### Crystals that contain hafnium: calculated minimum direct gaps

We report the minimum direct gaps of 20 crystals that contain hafnium, calculated at the RPBE level with ABINIT 10.8.3. The geometries used here were obtained from earlier relaxations with PBEsol. The column for mean atomic mass is taken from the formula and is not a result of the calculations.

```
crystal             structure  mean atomic mass (u)  minimum direct gap (eV)
Zr2HfO6                  Immm                    51                     3.75
Cs4HfTiCl12              R-3m                    66                     2.48
Hf3TiO8                 P-4m2                    59                     2.40
Hf3GeO8                 P-4m2                    61                     1.32
BaHf2PbO6                Pmm2                    80                     3.83
BaSrHf2O6               I-42m                    68                     4.13
Sr2HfTiO6                Amm2                    50                     3.05
Sr2ZrHfO6                Amm2                    54                     4.01
HfGeO4                   Cmmm                    53                     1.82
HfO2                 fluorite                    70                     4.06
HfSn3O8                  Pmmm                    55                     1.12
Hf3SnO8                 P-4m2                    65                     2.80
HfO2                 P4_2/nmc                    70                     4.97
ZrHf3O8                 P-4m2                    63                     4.46
ZrHf2TiO8               I-42m                    52                     3.61
HfGeO3       cubic perovskite                    60                     1.97
ZrHf2TiSe8              I-42m                    94                     0.35
Sr2HfSnO6              P4/mmm                    57                     3.22
ZrHf2TiS8               I-42m                    63                     0.80
HfGe3O8                  C2/m                    44                     2.14
```

Values of the minimum direct gap range from 0.35 eV for ZrHf2TiSe8 to 4.97 eV for HfO2 (P4_2/nmc). The data provide no clear evidence of a correlation between the mean atomic mass and the minimum direct gap. The series ZrHf2TiO8 3.61 eV, ZrHf2TiS8 0.80 eV, ZrHf2TiSe8 0.35 eV differs only in one element, taken from successive rows of the same group, and shows a steady decrease in the minimum direct gap. A mean minimum direct gap of 3.10 eV is obtained for the 17 crystals that contain oxygen, as opposed to 1.21 eV for the rest of the set. The mean atomic mass of Sr2ZrHfO6 (54 u) is very close to that of HfSn3O8 (55 u), whereas their minimum direct gaps are distinctly different, at 4.01 eV and 1.12 eV respectively.